The minimum direct gaps given here for 14 crystals that contain phosphorus were obtained by calculation, with MS2 as the method and VASP as the code. Structural relaxation was carried out earlier with PBEsol, and the relaxed structures served as input for these calculations. No calculation is needed for the mean atomic mass, since it follows from the formula alone.

```
crystal           mean atomic mass (u)  minimum direct gap (eV)
GaAlP2 (R3m)                        40                    2.399
Al6SbAs3P2 (Cm)                     48                    1.558
BaCd2P2 (P-3m1)                     85                    1.249
CsBaInP2 (P-4m2)                    89                    0.703
BPO4 (P3_121)                       18                    7.820
AlB3PN3 (Cm)                        17                    1.378
Cu4PbP10 (R3m)                      51                    1.094
AlBP2 (P3m1)                        25                    1.826
Ga3InP4 (R3m)                       56                    1.521
BPO4 (C2)                           18                    4.237
B5As2P3 (R3m)                       30                    3.065
AlGaInP3 (Imm2)                     51                    1.941
Ca4SbPO (I4mm)                      47                    1.601
GaInP2 (Cm)                         62                    1.525
```

Across the table, crystals with a higher mean atomic mass mostly have a smaller minimum direct gap, although the link is not strict. One exception is AlGaInP3 compared with AlB3PN3. Although the mean atomic mass of AlGaInP3 is higher, at 51 u against 17 u, its minimum direct gap of 1.941 eV is larger than the 1.378 eV of AlB3PN3.